### Table of band gaps for crystals of three elements

RPBE calculations in VASP 6.6.1 gave the band gaps listed here for 12 crystals of three elements. The geometries used here were relaxed with PBE+D3(BJ) beforehand. The mean atomic mass is not a calculated result but follows from the formula.

\begin{tabular}{lrrr}
\hline
crystal & structure & mean atomic mass (u) & band gap (eV) \\
\hline
NbWS4 & Cm & 67.50 & 0.000 \\
Y2SeS2 & P-3m1 & 64.18 & 1.572 \\
In2SeS2 & P-3m1 & 74.55 & 0.000 \\
Sc2SeS2 & P-3m1 & 46.60 & 1.170 \\
HfSeS & P3m1 & 96.51 & 0.614 \\
Nb3VSe8 & P3m1 & 80.12 & 0.000 \\
TaNbS4 & P2/m & 67.02 & 0.000 \\
ZrSnS4 & P3m1 & 56.36 & 0.962 \\
WSeS & R3m & 98.29 & 0.875 \\
MoTeS & R3m & 85.20 & 0.377 \\
MoSnS4 & P2\_1/m & 57.15 & 0.000 \\
ZrSnSe4 & P3m1 & 87.64 & 0.373 \\
\hline
\end{tabular}

There is no clear link between band gap and mean atomic mass here. The band gap averages 0.000 eV among the 3 crystals that contain niobium and 0.660 eV among the rest.